## Computed distance to the site's neighbours and change in volume per atom: point defects in crystals that contain silicon

Listed below are 13 point defects in crystals that contain silicon together with their distance to the site's neighbours and change in volume per atom. All values were calculated with LAK using VASP.

| crystal | crystal structure | defect | mean distance to neighbours (Å) | change in volume (%) |
|---|---|---|---|---|
| Si4GeSn3 | P2 | 25% Bi | 2.844 | 12.61 |
| NiSi2 | I4/mmm | 25% Au, −0.75% biaxial strain in the (001) plane | 2.544 | 8.60 |
| SiGe3O8 | Cmmm | Bi-doped, cell of 24 atoms | 2.147 | 7.85 |
| NbSi3C4 | P3m1 | 25% N | 2.117 | 5.14 |
| SiGeSn2 | P-4m2 | 12.5% Sb | 2.894 | 2.58 |
| Si3Ge4Sn3 | Cm | Al-doped, cell of 30 atoms | 2.619 | 0.72 |
| PdPt3Si3Ge | Pm | 16.7% Ga | 2.714 | 0.67 |
| PtSi | Pnma | 25% Pd, −2% biaxial strain in the (001) plane | 2.676 | 0.42 |
| Si7Ge | P-43m | As-doped, cell of 32 atoms | 2.444 | -0.38 |
| CoNi3Si8 | Pmmm | Fe-doped, cell of 24 atoms | 2.306 | -0.39 |
| Si2GeSn | R3m | As-doped, cell of 28 atoms | 2.468 | -0.89 |
| LaSi | Cmcm | 6.25% Zr | 3.411 | -2.03 |
| SiSn | Cm | 25% Ga | 2.525 | -6.01 |

Among the listed crystals, the change in volume per atom is largest for Si4GeSn3 with 25% Bi, at 12.61 %, and smallest for SiSn with 25% Ga, at -6.01 %. In this table, distance to the site's neighbours and change in volume per atom do not appear to be related in any clear way. Si4GeSn3 with 25% Bi and SiGeSn2 with 12.5% Sb have nearly the same distance to the site's neighbours (2.844 Å and 2.894 Å) but clearly different change in volume per atom values (12.61 % and 2.58 %).